Below are 11 films with (100) faces with their density of states near the Fermi level and work function, all computed at the PBE level using GPAW. The structures had been relaxed beforehand with PBEsol.

| crystal | crystal structure | film | DOS within 0.2 eV of the Fermi level (states/eV per atom) | work function (eV) |
|---|---|---|---|---|
| Al2Cu3(100) | C2/m | 3.5 Å | 0.38 | 4.3 |
| HfNi2Si2(100) | I4/mmm | 3.7 Å | 0.60 | 4.4 |
| TiSi2(100) | Fddd | 4.8 Å | 0.62 | 3.9 |
| CaLi2(100) | I4/mmm | 17.1 Å | 0.82 | 2.9 |
| SrNi2Ge2(100) | I4/mmm | 8.3 Å | 0.55 | 3.9 |
| TiSi(100) | Pnma | 16.1 Å | 0.50 | 2.9 |
| VS2(100) | rutile | 11.3 Å | 0.80 | 5.7 |
| TiAl2Cu(100) | Pmn2_1 | 8.2 Å | 0.73 | 4.3 |
| YNi2B2C(100) | I4/mmm | 7.0 Å | 0.48 | 4.1 |
| NiSi(100) | Pmmn | 10.4 Å | 0.36 | 4.7 |
| TiSe(100) | – | 10 Å, Se at the surface | 0.80 | 4.7 |

In this table, density of states near the Fermi level and work function show no clear relation. Taken as a group, the 4 crystals that contain nickel have a mean density of states near the Fermi level of 0.50 states/eV per atom, while the others have one of 0.66 states/eV per atom. The highest density of states near the Fermi level in the table belongs to CaLi2(100) (0.82 states/eV per atom), the lowest to NiSi(100) (0.36 states/eV per atom).